I calculated the formation energy and volume per atom of 10 crystals that contain zirconium with PBEsol in VASP 6.6.1. The results are in the table.

| crystal | structure | formation energy (eV/atom) | volume per atom (Å³) |
|---|---|---|---|
| ZrWSe4 | P4/mmm | −0.373 | 21.012 |
| ZrTi2WC4 | R-3m | −0.680 | 10.658 |
| ZrHf2TiSi4 | Pm | −0.904 | 16.343 |
| Zr3TiSi4 | Pm | −0.959 | 16.662 |
| Zr3CN2 | P6_3/mmc | −1.531 | 12.129 |
| Ba3ZrTi2S9 | P4mm | −1.747 | 22.659 |
| Zr2HfWF12 | R-3m | −2.937 | 17.254 |
| ZrSiO4 | P2/c | −2.984 | 11.210 |
| BaZr2PbO6 | Cm | −2.991 | 14.565 |
| ZrO2 | P3_121 | −3.187 | 25.128 |

ZrO2 has the largest volume per atom in the table (25.128 Å³). The smallest volume per atom belongs to ZrTi2WC4 (10.658 Å³). The formation energy does not follow the volume per atom in any clear way in this set.